We calculated the minimum optical phonon frequency and volume per atom of 9 crystals that contain calcium with PBE in Quantum ESPRESSO 7.5, and the results are listed below.

```
crystal                    min. optical phonon at Γ (cm⁻¹)  volume per atom (Å³)
Ca2ZnN2 (I4/mmm)                                     155.0                16.242
CaCO3 (Ama2)                                          94.5                12.804
CaF2 (Pmc2_1)                                         89.2                14.653
CaSi2 (P4_132)                                        61.4                21.612
CaF2 (rutile)                                         58.6                16.375
CaCl2 (rutile)                                        13.7                29.050
CaTiO3 (cubic perovskite)                           −149.2                11.703
CaMoPb2O6 (Fm-3m)                                   −191.1                14.527
BaCaO2 (P4/mmm)                                     −207.9                18.537
```

Of all the crystals in the table, Ca2ZnN2 has the highest minimum optical phonon frequency at 155.0 cm⁻¹, while BaCaO2 has the lowest minimum optical phonon frequency at −207.9 cm⁻¹. Sorting by volume per atom leaves the minimum optical phonon frequency scattered without a clear pattern. With volume per atom values of 14.653 Å³ and 14.527 Å³, CaF2 (Pmc2_1) and CaMoPb2O6 are hard to tell apart, but their minimum optical phonon frequency of 89.2 cm⁻¹ and −191.1 cm⁻¹ sets them clearly apart. A quick reminder about the phonon frequencies listed here: a negative entry marks an imaginary frequency, and that tells us the structure is not stable in this form.